### Calculated density of states near the Fermi level, distance to the site's neighbours, substitution energy and change in volume per atom of molybdenum-doped crystals

All entries in the table come from PBEsol calculations in Quantum ESPRESSO 7.5 and give the density of states near the Fermi level, distance to the site's neighbours, substitution energy and change in volume per atom of 10 molybdenum-doped crystals.

| crystal | crystal structure | defect | DOS within 0.4 eV of the Fermi level (states/eV per atom) | mean distance to neighbours (Å) | substitution energy (eV) | change in volume (%) |
|---|---|---|---|---|---|---|
| WSi2 | I4/mmm | Mo-doped, cell of 27 atoms | 0.1 | 2.605 | -0.491 | -0.08 |
| TiB2 | P6/mmm | Mo-doped, cell of 24 atoms | 0.2 | 2.370 | 1.884 | 0.00 |
| TiC | rock salt | Mo-doped, cell of 32 atoms | 0.2 | 2.144 | 1.127 | -0.05 |
| HfNbC2 | R-3m | Mo-doped, cell of 28 atoms | 0.3 | 2.225 | 1.304 | -0.63 |
| VB2 | P6/mmm | Mo-doped, cell of 24 atoms | 0.4 | 2.320 | 1.393 | 1.70 |
| TaVC2 | R-3m | Mo-doped, cell of 28 atoms | 0.4 | 2.191 | 1.315 | -0.48 |
| TaC | NiAs type | Mo-doped, cell of 36 atoms | 0.4 | 2.259 | 0.751 | -0.59 |
| W | bcc | Mo-doped, cell of 32 atoms | 0.5 | 2.727 | -0.018 | -0.06 |
| Nb3Al | Pm-3n | Mo-doped, cell of 32 atoms | 1.2 | 2.961 | -0.031 | -0.53 |
| V | bcc | Mo-doped, cell of 32 atoms | 1.5 | 2.576 | -0.341 | 0.51 |

Compared across the table, change in volume per atom and substitution energy follow no evident pattern. The 3 crystals that contain vanadium have a mean change in volume per atom of 0.58 %, the others one of -0.28 %. Values of change in volume per atom range from -0.63 % for Mo-doped HfNbC2 to 1.70 % for Mo-doped VB2. The defects are neutral, and their energies refer to atoms exchanged with the pure elements.